Calculated defect formation energy and maximum shift of a host atom of 11 tin interstitials in crystals that contain selenium (PBE+D3(BJ), VASP).

\begin{tabular}{lrrrr}
\hline
crystal & crystal structure & defect & defect formation energy (eV) & max. shift of a host atom (Å) \\
\hline
HfSnSe2S2 & P2/m & Sn interstitial, cell of 25 atoms & -0.2 & 0.45 \\
PtSnSe2S2 & P3m1 & Sn interstitial, cell of 25 atoms & 0.3 & 1.79 \\
Sn2SeS3 & P3m1 & Sn interstitial, cell of 25 atoms & 0.4 & 0.34 \\
TaSn3Se8 & P2/m & Sn interstitial, cell of 25 atoms & 0.4 & 0.34 \\
TiSnSeS3 & P3m1 & Sn interstitial, cell of 25 atoms & 0.4 & 0.42 \\
ZnSnSe2 & R3m & Sn interstitial, cell of 29 atoms & 0.5 & 1.57 \\
SnSeS & P3m1 & Sn interstitial, +0.8\% biaxial strain in the (0001) plane, cell of 28 atoms & 0.7 & 0.46 \\
TaSnSe4 & P-3m1 & Sn interstitial, cell of 25 atoms & 0.7 & 0.56 \\
Pt2Sn2SeS7 & P3m1 & Sn interstitial, cell of 37 atoms & 1.0 & 0.52 \\
PtSnSe4 & P-3m1 & Sn interstitial, cell of 25 atoms & 1.1 & 2.05 \\
HfSnSeS3 & P3m1 & Sn interstitial, cell of 25 atoms & 1.3 & 0.40 \\
\hline
\end{tabular}

Averaged over the 3 crystals that contain platinum, the maximum shift of a host atom is 1.45 Å. Over the others it is 0.57 Å. The defect formation energy does not follow the maximum shift of a host atom in any clear way here. The defects are neutral, and their energies refer to atoms exchanged with the pure elements.